Crystals that contain silicon compared by band gaps

This memo covers 12 crystals that contain silicon. Their band gaps come from PBEsol+D3 calculations run in GPAW and are given in the table that follows. Before these calculations, all structures had been relaxed with PBE. Unlike the other columns, the mean atomic mass needs no calculation, since the formula alone determines it.

\begin{tabular}{lrrr}
\hline
crystal & structure & mean atomic mass (u) & band gap (eV) \\
\hline
Si2GeO6 & C222 & 25 & 4.4 \\
Si3N4 & P6\_3/m & 20 & 4.1 \\
Li2Al2SiGe3O12 & P1 & 25 & 3.6 \\
MgZnSi2N4 & Pc & 25 & 3.3 \\
SnSiO4 & Cmmm & 35 & 1.8 \\
SiSnC2 & P6\_3mc & 43 & 1.5 \\
SnSiO4 & Pmn2\_1 & 35 & 1.4 \\
SiSnC2 & P3m1 & 43 & 1.0 \\
Si4SnC5 & P3m1 & 29 & 0.5 \\
SiGe2Pb3 & P3m1 & 132 & 0.0 \\
Si3GeSnC3 & P3m1 & 39 & 0.0 \\
Si2GeC & P3m1 & 35 & 0.0 \\
\hline
\end{tabular}

Group the rows into the 5 crystals that contain carbon and the rest. The first group has a mean band gap of 0.6 eV, the second a mean of 2.7 eV. The table shows an inverse tendency between band gap and mean atomic mass. A larger band gap mostly comes with a lower mean atomic mass. When SiSnC2 (P6_3mc) and Si2GeC are compared, the tendency is reversed: SiSnC2 (P6_3mc) has the larger band gap, 1.5 eV against 0.0 eV, yet its mean atomic mass is higher, 43 u against 35 u.